Films with (11-20) faces and their band gap, electron affinity and ionisation energy

We calculated the band gap, electron affinity and ionisation energy of 6 films with (11-20) faces with WC, using GPAW, and collected the results in the table. The structures themselves were relaxed with LDA, not with the method used for the values.

```
crystal	crystal structure	film	band gap (eV)	electron affinity (eV)	ionisation energy (eV)
Zn2TeSe(11-20)	P3m1	4.1 Å	2.810	2.95	5.76
Si2Ge3Sn(11-20)	P3m1	6.0 Å, H-capped	1.484	3.08	4.57
B3SbAsP(11-20)	P3m1	3.4 Å	1.319	3.93	5.25
Zn2AsBr(11-20)	R3m	8.1 Å	1.224	4.04	5.26
ZnSiAsP(11-20)	R3m	7.7 Å	0.512	4.68	5.19
AlInAsP(11-20)	R3m	6.1 Å	0.490	4.78	5.27
```

The band gap ranges from 0.490 eV for AlInAsP(11-20) up to 2.810 eV for Zn2TeSe(11-20). The order by band gap is the exact reverse of the order by electron affinity.